Computed maximum atomic spin moment and change in volume per atom of point defects in crystals that contain magnesium

We report the maximum atomic spin moment and change in volume per atom of 14 point defects in crystals that contain magnesium. All values were obtained from LDA calculations performed with VASP.

\begin{tabular}{lrrrr}
\hline
crystal & crystal structure & defect & max. spin moment of an atom (μB) & change in volume (\%) \\
\hline
Mg3P2 & Ia-3 & Ge-doped, cell of 40 atoms & 0.21 & 0.88 \\
Mg2Zn3O5 & Cm & Ag-doped, cell of 30 atoms & 0.29 & 1.76 \\
MgSiN2 & Pna2\_1 & C-doped, cell of 32 atoms & 0.29 & 1.25 \\
MgZnSe2 & R3m & Bi-doped, cell of 28 atoms & 0.30 & 2.33 \\
Mg3SeS2 & P3m1 & As-doped, cell of 24 atoms & 0.31 & 1.75 \\
MgZn3O4 & Amm2 & N-doped, cell of 32 atoms & 0.31 & 0.08 \\
MgGeN2 & Pna2\_1 & Cu-doped, cell of 32 atoms & 0.45 & -0.74 \\
Mg2TiO4 & P4\_122 & N-doped, cell of 28 atoms & 0.47 & 0.91 \\
MgSiO3 & C2/m & N-doped, cell of 30 atoms & 0.50 & 1.12 \\
MgZnO2 & R3m & Cu-doped, cell of 32 atoms & 0.55 & -0.21 \\
Mg3Zn2O5 & C2/m & Cu-doped, cell of 30 atoms & 0.57 & -0.28 \\
Mg3Zn5O8 & Amm2 & 20\% Ni & 1.47 & -0.91 \\
MgZn2O3 & P3m1 & 12.5\% Ni & 1.48 & -0.40 \\
MgO & P4\_2/mnm & Fe-doped, cell of 32 atoms & 3.44 & 0.06 \\
\hline
\end{tabular}

The maximum atomic spin moment ranges from 0.21 μB for Ge-doped Mg3P2 to 3.44 μB for Fe-doped MgO. With some exceptions, the crystals with a larger change in volume per atom show a smaller maximum atomic spin moment. This tendency is not without exceptions. Although As-doped Mg3SeS2 has the larger change in volume per atom (1.75 % against 0.88 % for Ge-doped Mg3P2), its maximum atomic spin moment of 0.31 μB is larger than that of Ge-doped Mg3P2, 0.21 μB.